Computed mean nearest-neighbour distance and density of crystals that contain tin

The table lists the mean nearest-neighbour distance and density of 14 crystals that contain tin, calculated with LDA in Quantum ESPRESSO 7.5. The column for mean atomic mass followed from the composition alone and did not depend on the calculations.

\begin{tabular}{lrrr}
\hline
crystal & mean nearest-neighbour distance (Å) & density (g/cm³) & mean atomic mass (u) \\
\hline
Ni3Sn (Cu3Au type) & 2.5727 & 10.2 & 74 \\
TaSnPb2O6 (P4/mmm) & 2.1550 & 10.2 & 81 \\
Si11Sn (C2) & 2.3488 & 2.9 & 36 \\
Sn5Te2S3 (I4/mmm) & 2.8213 & 6.0 & 94 \\
SnF2 (fluorite) & 2.4749 & 5.6 & 52 \\
Si2GeSn (P-4m2) & 2.4490 & 4.4 & 62 \\
CoAuSn2 (Imm2) & 2.5763 & 11.0 & 123 \\
SiGeSn2O8 (Imm2) & 1.8481 & 6.4 & 39 \\
Si7Sn (P-43m) & 2.3762 & 3.1 & 39 \\
Y3SnC (Pm-3m) & 2.5930 & 6.0 & 79 \\
CdSnO3 (R-3) & 2.0716 & 7.4 & 56 \\
TiNiSn (half-Heusler) & 2.5162 & 7.6 & 75 \\
Cu3Sn (Fm-3m) & 2.5924 & 9.6 & 77 \\
ZrNiSn (half-Heusler) & 2.6039 & 8.2 & 90 \\
\hline
\end{tabular}

The data showed a general tendency for the density to be higher where the mean atomic mass was higher. One deviation concerned Sn5Te2S3 and Ni3Sn. Although Sn5Te2S3 had the higher mean atomic mass, with 94 u against 74 u, its density (6.0 g/cm³) was lower than that of Ni3Sn (10.2 g/cm³). The lower density of Sn5Te2S3 compared with Ni3Sn, despite its heavier atoms, followed from its larger volume per atom, 25.979 Å³ against 12.041 Å³. Density equals mean atomic mass over volume per atom, so the larger volume more than offset the heavier atoms. The calculations placed CoAuSn2 at the top of the range in density, with 11.0 g/cm³, and Si11Sn at the bottom, with 2.9 g/cm³.